Films with (11-20) faces: band gap, ionisation energy and electron affinity

Below you will find 10 films with (11-20) faces with their band gap, ionisation energy and electron affinity, all of them computed with vdW-DF2 in SIESTA. The relaxation of the structures was done separately, with PBEsol, before these calculations.

| crystal | crystal structure | film | band gap (eV) | ionisation energy (eV) | electron affinity (eV) |
|---|---|---|---|---|---|
| Sc3C2F(11-20) | P-3m1 | 5.0 Å | 0.208 | 3.081 | 2.87 |
| GaInSbAs(11-20) | R3m | 8.6 Å | 0.788 | 4.800 | 4.01 |
| Mn2SeS(11-20) | P3m1 | 4.0 Å | 0.191 | 4.964 | 4.77 |
| CsKBr2(11-20) | P-3m1 | 7.1 Å | 3.841 | 5.342 | 1.50 |
| CsNiCl3(11-20) | P6_3/mmc | 7.1 Å | 1.224 | 5.461 | 4.24 |
| Al3SbAs2(11-20) | P3m1 | 4.1 Å | 1.936 | 5.479 | 3.54 |
| AlGaInN3(11-20) | P3m1 | 9.8 Å | 1.066 | 5.579 | 4.51 |
| Al2Ga2InP5(11-20) | R3m | 5.9 Å | 0.698 | 5.592 | 4.89 |
| GaInN2(11-20) | P3m1 | 8.4 Å | 0.726 | 5.647 | 4.92 |
| ZnCd2HgO4(11-20) | P3m1 | 8.7 Å | 0.639 | 5.858 | 5.22 |

ZnCd2HgO4(11-20) has the largest electron affinity in the table, 5.22 eV, and CsKBr2(11-20) the smallest, 1.50 eV. There is a general tendency for the electron affinity and the ionisation energy to rise together, though not in every case. This does not hold for Mn2SeS(11-20) and Al3SbAs2(11-20). Although Mn2SeS(11-20) has a larger electron affinity, 4.77 eV against 3.54 eV, its ionisation energy of 4.964 eV is lower than the 5.479 eV of Al3SbAs2(11-20).